Calculations with PBEsol in CP2K 2026.2 were carried out for 8 films with (110) faces that contain silicon. The resulting work function and density of states near the Fermi level are summarized in the table. The geometries used here had been obtained beforehand by relaxation with r2SCAN.

```
crystal	crystal structure	film	work function (eV)	DOS within 0.2 eV of the Fermi level (states/eV per atom)
NiSi(110)	Pmmn	8.8 Å	4.977	0.24
NiPtSi2(110)	P4mm	6.9 Å	5.104	0.26
NiPdSi2(110)	Pmm2	6.8 Å	4.965	0.32
IrRuSi2(110)	P4/mmm	10.5 Å	5.060	0.32
Hf2Ni3Si4(110)	Cmce	4.8 Å	4.592	0.54
TiTaSi2Ge2(110)	F222	8.5 Å	4.339	0.62
WSi2(110)	I4/mmm	6.8 Å	4.461	0.73
VWSi2Ge2(110)	P4/mmm	9.1 Å	4.414	0.81
```

An inverse relation between density of states near the Fermi level and work function is seen: the crystals with a higher density of states near the Fermi level mostly show a smaller work function. The tendency does not hold for NiPtSi2(110) and NiSi(110). With a density of states near the Fermi level of 0.26 states/eV per atom, NiPtSi2(110) exceeds NiSi(110) (0.24 states/eV per atom), but its work function, 5.104 eV, is larger than that of NiSi(110), 4.977 eV. For the remaining crystals the mean density of states near the Fermi level is 0.62 states/eV per atom, whereas for the 4 crystals that contain nickel it is 0.34 states/eV per atom.